Listed below are 7 crystals of space group P4/mmm that contain oxygen together with their Debye temperature, density, elastic constant C33 and shear modulus, as calculated with SevenNet-0 using SevenNet.

```
crystal     elastic Debye temperature (K)  density (g/cm³)  C33 (GPa)  shear modulus (GPa)
Cs2BaV4O12                            243              3.4      53.17                13.37
Ca2VFeO6                              617              4.1     250.53                72.00
BaNaNb2O6                             548              5.4     322.87                83.69
LiInO                                 316              5.5     233.52                28.71
CsLaGe2O6                             512              6.9     243.25                88.85
CsLaSn2O6                             452              7.0     248.12                77.04
CsLaPb2O6                             342              8.0     204.41                54.78
```

The Debye temperature and the elastic constant C33 tend to rise together: where the Debye temperature is higher, the elastic constant C33 is mostly higher too. Ca2VFeO6 and BaNaNb2O6 run against this tendency. Ca2VFeO6 has the higher Debye temperature of the two (617 K and 548 K), while its elastic constant C33 is lower (250.53 GPa and 322.87 GPa).

Not all of these crystals are necessarily accessible in practice. The calculations do not address this, and some exist only on paper.